**Calculated surface energy and mean nearest-neighbour distance of films that contain nickel**

This table holds 18 films that contain nickel. For each one it gives the surface energy and mean nearest-neighbour distance, as calculated with PET-OMat-S in UPET.

\begin{tabular}{lrrrr}
\hline
crystal & crystal structure & film & surface energy (J/m²) & mean nearest-neighbour distance (Å) \\
\hline
NiRe3(0001) & P6\_3/mmc & 6.6 Å & 2.85 & 2.621 \\
CoNiB2(100) & Pmn2\_1 & 4.5 Å & 2.70 & 1.933 \\
FeNiB(110) & Fmmm & 3.6 Å & 2.30 & 1.960 \\
Fe2NiPt(010) & C2/m & 8.0 Å & 2.15 & 2.482 \\
Ni2Pd(010) & Immm & 3.5 Å & 1.93 & 2.449 \\
Ni3Cu(111) & Cu3Au type & 10.1 Å & 1.91 & 2.470 \\
AlNiCu(010) & Imm2 & 8.3 Å & 1.90 & 2.453 \\
CoNiGe2(010) & Pmn2\_1 & 5.3 Å & 1.85 & 2.378 \\
FeCoNiPt(110) & Pmm2 & 8.4 Å & 1.80 & 2.508 \\
Al2CoNi(100) & Pmma & 6.1 Å & 1.71 & 2.438 \\
Ni2Ge(010) & Pnma & 7.6 Å & 1.57 & 2.375 \\
Ni2SiGe(100) & Pmn2\_1 & 8.5 Å & 1.52 & 2.297 \\
TiAl4Ni(010) & Amm2 & 7.8 Å & 1.46 & 2.553 \\
NiPtSiGe(010) & Pmn2\_1 & 10.8 Å & 1.28 & 2.386 \\
CoNiSi2(001) & P2\_1 & 13.4 Å & 1.14 & 2.311 \\
NiSb2(100) & Pnnm & 7.8 Å & 0.94 & 2.471 \\
FeNiTe2(11-20) & P-3m1 & 5.8 Å & 0.51 & 2.527 \\
FeNiAs4(11-20) & R-3m & 4.1 Å & 0.50 & 2.398 \\
\hline
\end{tabular}

The surface energy is highest for NiRe3(0001) (2.85 J/m²) and lowest for FeNiAs4(11-20) (0.50 J/m²). In this table, the mean nearest-neighbour distance and the surface energy show no clear relation. Compare TiAl4Ni(010) with FeNiTe2(11-20). Their mean nearest-neighbour distance is close, 2.553 Å and 2.527 Å. But the surface energy is 1.46 J/m² for TiAl4Ni(010) and 0.51 J/m² for FeNiTe2(11-20).